### Calculated formation energy, density and mean nearest-neighbour distance of crystals that contain rhodium

We ran LDA calculations in VASP for 14 crystals that contain rhodium. The table shows the resulting formation energy, density and mean nearest-neighbour distance.

```
crystal,structure,formation energy (eV/atom),density (g/cm³),mean nearest-neighbour distance (Å)
HfRhSb,half-Heusler,-0.978,11.3,2.68
Al2CoRh,P4/mmm,-0.890,7.5,2.47
Al3NiRhRu,P4mm,-0.840,7.6,2.51
Al3Rh,P6_3/mmc,-0.653,5.1,2.48
Al4Ni2AgRh,P4/mmm,-0.593,7.1,2.54
Al3Rh,Cu3Au type,-0.500,5.5,2.70
Al2RhIr,P3m1,-0.333,10.3,2.48
TaRhRu2,P4/mmm,-0.327,14.4,2.70
Rh2WMo,P4/mmm,-0.204,14.3,2.70
Rh5Mo,P-62m,-0.181,12.5,2.65
RhW,WC type,-0.087,16.7,2.70
Rh3Ir,P-6m2,0.012,15.4,2.66
CoRh,R-3m,0.102,11.4,2.53
LiCdAu2Rh4,Pmmm,0.144,13.1,2.65
```

Crystals with a higher density mostly have a higher formation energy as well. The trend fails for HfRhSb and Al3Rh (Cu3Au type). HfRhSb has the higher density of the two, 11.3 g/cm³ against 5.5 g/cm³. Still, its formation energy is lower, at -0.978 eV/atom against -0.500 eV/atom. For the 6 crystals that contain aluminium, the formation energy averages -0.635 eV/atom. The remaining crystals average -0.190 eV/atom. The formation energy is highest for LiCdAu2Rh4, with 0.144 eV/atom, and lowest for HfRhSb, with -0.978 eV/atom.